This table covers 12 crystals that contain strontium. For each, the volume per atom, maximum zone-centre phonon frequency without LO shift and electronic permittivity were computed with PBE. VASP was used.

| crystal | structure | volume per atom (Å³) | max. phonon at Γ, no LO shift (cm⁻¹) | electronic relative permittivity |
|---|---|---|---|---|
| SrTiO3 | I4/mcm | 12.23 | 789.77 | 6.3 |
| SrCaTi2O6 | I4mm | 12.28 | 820.30 | 5.6 |
| SrLaTlWO6 | F-43m | 16.10 | 830.98 | 5.4 |
| BaSrHfTiO6 | F-43m | 13.56 | 784.66 | 5.3 |
| Sr2TiSnO6 | I4/m | 12.98 | 752.85 | 5.0 |
| Sr2TiSnO6 | Fm-3m | 13.06 | 789.16 | 4.9 |
| Sr2HfPbO6 | Fm-3m | 14.87 | 779.79 | 4.8 |
| BaSrZr2O6 | I-42m | 14.70 | 763.87 | 4.8 |
| BaSrZrSnO6 | I-4 | 14.41 | 738.62 | 4.5 |
| SrSb2O6 | P-31m | 15.07 | 629.31 | 3.5 |
| SrCl2 | fluorite | 29.18 | 170.85 | 2.9 |
| SrCl2 | rutile | 34.32 | 222.87 | 2.5 |

In most cases, a higher electronic permittivity goes with a higher maximum zone-centre phonon frequency without LO shift. Exceptions may occur. Against this tendency, the maximum zone-centre phonon frequency without LO shift of SrTiO3 (789.77 cm⁻¹) is lower than that of SrLaTlWO6 (830.98 cm⁻¹), although SrTiO3 has a higher electronic permittivity (6.3 against 5.4). The crystals that contain titanium number 5. A mean electronic permittivity of 5.4 is found for them, against 4.1 for the rest. The electronic permittivity ranges from 2.5 for SrCl2 (rutile) to 6.3 for SrTiO3.